### Mean nearest-neighbour distance, work function and surface energy in films that contain hafnium, computed values

Below are 13 films that contain hafnium. We calculated their mean nearest-neighbour distance, work function and surface energy with PBE, using the unnamed plane-wave code.

| crystal | crystal structure | film | mean nearest-neighbour distance (Å) | work function (eV) | surface energy (J/m²) |
|---|---|---|---|---|---|
| Zr3HfO8(010) | Immm | 3.5 Å | 2.0607 | 5.767 | 1.863 |
| HfVSi4(010) | Amm2 | 8.9 Å | 2.4898 | 4.453 | 1.635 |
| HfNbAl6(010) | C2/m | 7.8 Å | 2.6909 | 4.186 | 1.870 |
| HfTiSi4(110) | F222 | 8.5 Å | 2.5395 | 4.089 | 2.103 |
| ZrHf2Ta3N6(10-10) | P-62m | 4.6 Å | 2.0436 | 3.922 | 2.334 |
| HfAl2(10-10) | P6_3/mmc | 9.1 Å | 2.7288 | 3.884 | 1.682 |
| HfNbW2C3(11-20) | R3m | 4.7 Å | 2.0813 | 3.851 | 2.850 |
| HfC(110) | rock salt | 9.9 Å | 2.2291 | 3.524 | 3.556 |
| ZrHfN2(001) | Pmmn | 5.5 Å | 2.2034 | 3.515 | 1.912 |
| HfTi2(100) | C2/m | 21.2 Å | 2.8845 | 3.425 | 2.058 |
| ZrHfN(100) | Pmn2_1 | 8.2 Å | 2.1635 | 3.179 | 2.260 |
| HfTi5N6(100) | C2/m | 19.4 Å | 2.1031 | 2.896 | 1.544 |
| ZrHfTiN3(010) | Imm2 | 4.5 Å | 2.1568 | 2.732 | 1.379 |

Mean nearest-neighbour distance and surface energy seem unrelated in this set of crystals. Neither follows the other in a clear way. The mean nearest-neighbour distance of Zr3HfO8(010) is 2.0607 Å. That of HfNbW2C3(11-20) is 2.0813 Å, almost the same. Still, their surface energy values differ clearly: 1.863 J/m² and 2.850 J/m². HfC(110) has the highest surface energy in the table, with 3.556 J/m². ZrHfTiN3(010) has the lowest surface energy, with 1.379 J/m².